Data for crystals of space group R3m that contain carbon: lattice parameter c and density

This table contains calculated lattice parameter c and density for 6 crystals of space group R3m that contain carbon. Method: optB86b-vdW. Code: VASP 6.6.1.

| crystal | c (Å) | density (g/cm³) |
|---|---|---|
| NaCNO | 15.1968 | 1.940 |
| NaCSN | 16.7098 | 1.746 |
| NaSeCN | 17.1073 | 2.497 |
| Al2CS | 18.0904 | 2.625 |
| Si2GeC | 18.1808 | 3.854 |
| GePb2C | 21.3149 | 8.007 |

A higher density mostly goes with a larger lattice parameter c in these crystals. A deviation: NaCNO has density 1.940 g/cm³ and lattice parameter c 15.1968 Å, while NaCSN has density 1.746 g/cm³ and lattice parameter c 16.7098 Å. Although the density of NaCNO is higher, its lattice parameter c is smaller. Within the table, the 3 crystals that contain sodium show a mean lattice parameter c of 16.3380 Å, compared with 19.1954 Å for those that do not.